## Crystals that contain cobalt, calculated Debye temperature, elastic constant C12 and Poisson's ratio

Below are Debye temperature, elastic constant C12 and Poisson's ratio of 9 crystals that contain cobalt. All values were calculated with HSE06 in the unnamed plane-wave code.

```
crystal,structure,elastic Debye temperature (K),C12 (GPa),Poisson's ratio
NbAl5Co4,P4/mmm,658,94.1,0.2158
ScCo,CsCl type,528,65.8,0.2199
Al2CoNi,Heusler,594,102.8,0.2268
ZrCo2Si2,I4/mmm,630,129.5,0.2293
Ta2Al3Co,R-3m,464,123.3,0.2516
CoPtBr6,R-3,196,14.4,0.2623
TiCo2Si2,I4/mmm,614,142.2,0.2739
CoPtSi,half-Heusler,385,134.7,0.3273
V2Co,I4/mcm,390,231.6,0.3979
```

Crystals with a higher Poisson's ratio mostly have a higher elastic constant C12 as well. CoPtBr6 does not fit this trend. Its Poisson's ratio is higher than that of Al2CoNi (0.2623 against 0.2268), yet its elastic constant C12 is lower (14.4 GPa against 102.8 GPa). Elastic constant C12 ranges from 14.4 GPa for CoPtBr6 to 231.6 GPa for V2Co.